### Calculated values: shear modulus and longitudinal speed of sound of crystals of space group P-43m that contain carbon

The table lists shear modulus and longitudinal speed of sound for 9 crystals of space group P-43m that contain carbon. All values were calculated with LDA in CP2K.

<table>
<tr><th>crystal</th><th>shear modulus (GPa)</th><th>longitudinal speed of sound (km/s)</th></tr>
<tr><td>Sn5C3</td><td>53</td><td>5.0</td></tr>
<tr><td>SnC7</td><td>250</td><td>10.8</td></tr>
<tr><td>SiC7</td><td>366</td><td>15.6</td></tr>
<tr><td>Si7C</td><td>78</td><td>9.2</td></tr>
<tr><td>Ge7C</td><td>61</td><td>5.4</td></tr>
<tr><td>Si3C5</td><td>236</td><td>13.1</td></tr>
<tr><td>Si3SnC4</td><td>165</td><td>9.6</td></tr>
<tr><td>Si5C3</td><td>128</td><td>10.7</td></tr>
<tr><td>Ge5C3</td><td>114</td><td>7.0</td></tr>
</table>

At 15.6 km/s, the longitudinal speed of sound of SiC7 is the highest here. The longitudinal speed of sound of Sn5C3, 5.0 km/s, is the lowest. Most pairs of crystals follow one pattern. The one with the higher shear modulus also has the higher longitudinal speed of sound. Not every pair fits. For SnC7 the shear modulus is 250 GPa, for Si3C5 it is 236 GPa, so SnC7 has the higher shear modulus. Its longitudinal speed of sound, 10.8 km/s, is still lower than that of Si3C5, 13.1 km/s. The table can be split by whether the crystals contain silicon. The 5 that do have a mean longitudinal speed of sound of 11.6 km/s. The others have a mean of 7.1 km/s. The longitudinal speed of sound falls steadily in the series Si5C3 10.7 km/s, Ge5C3 7.0 km/s, Sn5C3 5.0 km/s, in which one element moves down its group.